**Calculated elastic constant C44, volume per atom and maximum zone-centre phonon frequency without LO shift for crystals of space group P-6m2**

Calculated values of the elastic constant C44, volume per atom and maximum zone-centre phonon frequency without LO shift for 10 crystals of space group P-6m2 are collected in the table. The calculations used SevenNet-l3i5 in SevenNet.

```
crystal,C44 (GPa),volume per atom (Å³),"max. phonon at Γ, no LO shift (cm⁻¹)"
Ta2V3C5,94.6,10.118,784.59
TaMoC2,137.4,10.979,640.60
AlNi4Si,28.4,11.226,381.60
Ga2CO,78.3,11.856,512.00
Sc2CoGeN4,46.1,12.102,584.78
YSc2AlO6,67.0,12.588,782.76
CoPd2RuGe2,19.9,14.004,249.40
NbAlWC,71.2,14.201,553.91
Ti2S2O,33.6,15.713,459.56
GdYTe2,35.0,30.185,149.25
```

Of all the crystals listed, Ta2V3C5 has the highest maximum zone-centre phonon frequency without LO shift (784.59 cm⁻¹) and GdYTe2 the lowest (149.25 cm⁻¹). On the whole, the elastic constant C44 is higher where the maximum zone-centre phonon frequency without LO shift is higher. AlNi4Si goes against this tendency. Its maximum zone-centre phonon frequency without LO shift is higher than that of GdYTe2 (381.60 cm⁻¹ against 149.25 cm⁻¹), yet its elastic constant C44, 28.4 GPa, is lower than the 35.0 GPa of GdYTe2. For the 4 crystals that contain carbon, the maximum zone-centre phonon frequency without LO shift averages 622.77 cm⁻¹. The other crystals average 434.56 cm⁻¹.